## Elastic constant C11, density, maximum zone-centre phonon frequency without LO shift and Fermi velocity for crystals of three elements

I ran r2SCAN calculations in the unnamed plane-wave code for 10 crystals of three elements, and the table gives the resulting elastic constant C11, density, maximum zone-centre phonon frequency without LO shift and Fermi velocity.

| crystal | structure | C11 (GPa) | density (g/cm³) | max. phonon at Γ, no LO shift (cm⁻¹) | mean Fermi velocity (×10⁵ m/s) |
|---|---|---|---|---|---|
| TaNbC | P3m1 | 461 | 11.331 | 635 | 4.1 |
| AlRu2Mo | Heusler | 357 | 9.605 | 318 | 2.6 |
| BaHfZn2 | P4/mmm | 77 | 7.893 | 155 | 4.7 |
| ZrWC | P3m1 | 400 | 11.040 | 615 | 2.2 |
| Zn2CuAu | Heusler | 136 | 11.494 | 167 | 14.3 |
| LiCo2Sn | Heusler | 211 | 7.970 | 432 | 4.7 |
| InAg2Au | P-3m1 | 97 | 11.583 | 160 | 11.1 |
| TiNbB | P3m1 | 311 | 5.792 | 578 | 2.8 |
| Ni2AuSn | Heusler | 175 | 12.468 | 195 | 7.2 |
| HfNbGe2 | P4/mmm | 212 | 9.159 | 251 | 4.5 |

As a rule, though not without exceptions, a higher maximum zone-centre phonon frequency without LO shift goes together with a higher elastic constant C11 in this table. This does not hold for LiCo2Sn and AlRu2Mo. Although the maximum zone-centre phonon frequency without LO shift of LiCo2Sn is higher (432 cm⁻¹ compared with 318 cm⁻¹), its elastic constant C11 is lower (211 GPa compared with 357 GPa). The 3 crystals that contain gold have a mean elastic constant C11 of 136 GPa, against 290 GPa for the others. Of the crystals listed, TaNbC has the highest elastic constant C11, at 461 GPa, while BaHfZn2 has the lowest, at 77 GPa.